VASP calculations with SCAN+rVV10 give the minimum direct gaps listed here for 8 crystals of three elements. The structures used here are HSE06 relaxations. The mean atomic mass follows directly from the composition and was not calculated.

| crystal | structure | mean atomic mass (u) | minimum direct gap (eV) |
|---|---|---|---|
| TaGaO4 | P2/c | 52.44 | 4.2 |
| MgSiO3 | Cmcm | 20.08 | 6.0 |
| CdPb5S6 | C2/m | 111.73 | 1.1 |
| AgGaS2 | I-42d | 60.43 | 1.4 |
| Ba2HfSe4 | I4/mmm | 109.86 | 1.0 |
| Mg5CdS6 | C2/m | 35.52 | 2.6 |
| BaTiS4 | C2/c | 52.24 | 1.8 |
| ZnSnO3 | R3c | 46.42 | 1.9 |

The minimum direct gap and the mean atomic mass tend to move in opposite directions: a larger minimum direct gap mostly comes with a lower mean atomic mass. Compare TaGaO4 and ZnSnO3: the minimum direct gap is larger for TaGaO4 (4.2 eV, against 1.9 eV), but the mean atomic mass is higher (52.44 u, against 46.42 u).